## Elastic constant C13 and elastic constant C11 for a set of crystals that contain oxygen

For 13 crystals that contain oxygen, the elastic constant C13 and elastic constant C11 were calculated with MACE-MPA-0, using MACE 0.3.16, and are collected in the table that follows.

| crystal | structure | C13 (GPa) | C11 (GPa) |
|---|---|---|---|
| NaLaHf2O6 | P4/mmm | 109 | 318.36 |
| Hf2TiNbO8 | P-42m | 134 | 314.17 |
| Ba2Hf3PbO9 | P4/mmm | 94 | 306.62 |
| Mg5ZnO6 | P4/mmm | 100 | 304.33 |
| YAl2BO6 | R32 | 54 | 239.53 |
| Hf6CO | P312 | 94 | 225.28 |
| CsHf2InO6 | P4/mmm | 75 | 210.28 |
| PtIrO4 | P-42_1m | 155 | 201.20 |
| Li2ZrWO6 | P4/m | 49 | 191.20 |
| NaNb2BiO6 | P4mm | 85 | 183.94 |
| NaBiO3 | R3c | 59 | 152.99 |
| Li7AuO4 | R-3m | 21 | 77.10 |
| KLi2CuO2 | I4mm | 31 | 67.35 |

A higher elastic constant C13 is generally accompanied by a higher elastic constant C11 in this table. The tendency does not hold in every case. Compare PtIrO4 and Ba2Hf3PbO9: the former has the higher elastic constant C13 (155 GPa against 94 GPa), but its elastic constant C11 is lower (201.20 GPa against 306.62 GPa). The highest elastic constant C11 in the table belongs to NaLaHf2O6 (318.36 GPa), the lowest to KLi2CuO2 (67.35 GPa).

Calculations of this kind leave open whether every one of these crystals can be made, and some of them exist only on paper.